### The density of states near the Fermi level and shear modulus of crystals of two elements

The entries of the following table give the density of states near the Fermi level and shear modulus of 12 crystals of two elements, as computed with PW91 in SIESTA.

| crystal | DOS within 0.2 eV of the Fermi level (states/eV per atom) | shear modulus (GPa) |
|---|---|---|
| MgAu (CsCl type) | 0.280 | 41.41 |
| Pt3Pb (Cu3Au type) | 0.291 | 44.75 |
| LiAg (CsCl type) | 0.292 | 16.91 |
| Ag3Au (Cu3Au type) | 0.305 | 27.55 |
| HfN (rock salt) | 0.311 | 157.37 |
| Cu3Pd (Cu3Au type) | 0.354 | 49.38 |
| PdSi (CsCl type) | 0.394 | 20.30 |
| LiMg (CsCl type) | 0.411 | 20.15 |
| Cu3Pt (Cu3Au type) | 0.417 | 50.10 |
| Ga2Pt (antifluorite) | 0.440 | 19.35 |
| YIn3 (Cu3Au type) | 0.458 | 23.71 |
| TaCo3 (Cu3Au type) | 1.027 | 134.59 |

Neither a rising nor a falling tendency of the density of states near the Fermi level with the shear modulus can be made out in these data. Of the crystals listed, TaCo3 has the highest density of states near the Fermi level (1.027 states/eV per atom), while the lowest density of states near the Fermi level belongs to MgAu (0.280 states/eV per atom).